Computed elastic constant C11, Poisson's ratio and minimum optical phonon frequency for crystals that contain magnesium

We calculated the elastic constant C11, Poisson's ratio and minimum optical phonon frequency of 7 crystals that contain magnesium. The method was PBEsol, and the runs were done in VASP.

```
crystal     structure  C11 (GPa)  Poisson's ratio  min. optical phonon at Γ (cm⁻¹)
Mg2PBr          P-6m2       56.8           0.3679                            65.73
MgCd3TeSe3       P3m1       66.8           0.3682                            24.90
Li2MgSn      P6_3/mmc       88.7           0.2039                            31.30
MgAu2          I4/mmm      111.9           0.4173                            87.56
MgNi2Sb       Heusler      159.0           0.3369                           109.03
Mg2Ni3B          R-3m      282.7           0.2707                           125.79
Mg6ZnO7        I4/mmm      332.2           0.2121                           109.89
```

Put the minimum optical phonon frequency next to the elastic constant C11. Where the minimum optical phonon frequency is higher, the elastic constant C11 is mostly higher as well. Not every pair follows this. For Mg2PBr, the minimum optical phonon frequency is 65.73 cm⁻¹, above the 24.90 cm⁻¹ of MgCd3TeSe3. But the elastic constant C11 of Mg2PBr is 56.8 GPa, which is lower than the 66.8 GPa of MgCd3TeSe3. MgNi2Sb and Mg6ZnO7 almost match in minimum optical phonon frequency: 109.03 cm⁻¹ against 109.89 cm⁻¹. In elastic constant C11 they differ clearly: 159.0 GPa against 332.2 GPa.